# Formation energy, lattice parameter a and density for a set of crystals with the spinel structure that contain selenium

For 7 crystals with the spinel structure that contain selenium, the formation energy, lattice parameter a and density below were computed with PET-OMat-S using UPET 0.3.1.

```
crystal   formation energy (eV/atom)  a (Å)  density (g/cm³)
Y2MgSe4                        -1.72  11.68             4.31
Lu2MgSe4                       -1.68  11.52             6.00
MgIn2Se4                       -0.71  11.46             5.03
Sc2CdSe4                       -1.39  11.36             4.70
Sc2MnSe4                       -1.34  11.15             4.42
MgCr2Se4                       -0.74  10.76             4.74
ZnCr2Se4                       -0.60  10.59             5.42
```

The lattice parameter a ranges from 10.59 Å for ZnCr2Se4 to 11.68 Å for Y2MgSe4. The formation energy mostly falls as the lattice parameter a rises: a larger lattice parameter a tends to come with a lower formation energy. The trend fails for MgIn2Se4 against Sc2MnSe4. With the larger lattice parameter a (11.46 Å against 11.15 Å), MgIn2Se4 has the higher formation energy (-0.71 eV/atom against -1.34 eV/atom).